### Electron affinity and minimum direct gap of films with (10-10) faces

For 7 films with (10-10) faces we calculated the electron affinity and minimum direct gap with r2SCAN in VASP, and the results are gathered in the table below.

| crystal | crystal structure | film | electron affinity (eV) | minimum direct gap (eV) |
|---|---|---|---|---|
| SiSn(10-10) | wurtzite | 11.0 Å, H-capped | 3.57 | 1.024 |
| InN(10-10) | wurtzite | 6.2 Å | 4.49 | 0.775 |
| MgO(10-10) | wurtzite | 8.6 Å | 2.18 | 3.628 |
| ZnSe(10-10) | wurtzite | 13.8 Å | 3.77 | 2.160 |
| SiGe(10-10) | wurtzite | 13.5 Å, H-capped | 3.52 | 0.928 |
| CdTe(10-10) | wurtzite | 4.0 Å | 3.42 | 2.143 |
| ThNa2F6(10-10) | P-62m | 10.4 Å | 1.11 | 7.298 |

There is a general tendency for the minimum direct gap to be smaller in crystals whose electron affinity is larger, with some exceptions. The tendency does not hold for ZnSe(10-10) and SiGe(10-10). Although the electron affinity of ZnSe(10-10) is larger (3.77 eV against 3.52 eV), its minimum direct gap is larger than that of SiGe(10-10) (2.160 eV against 0.928 eV).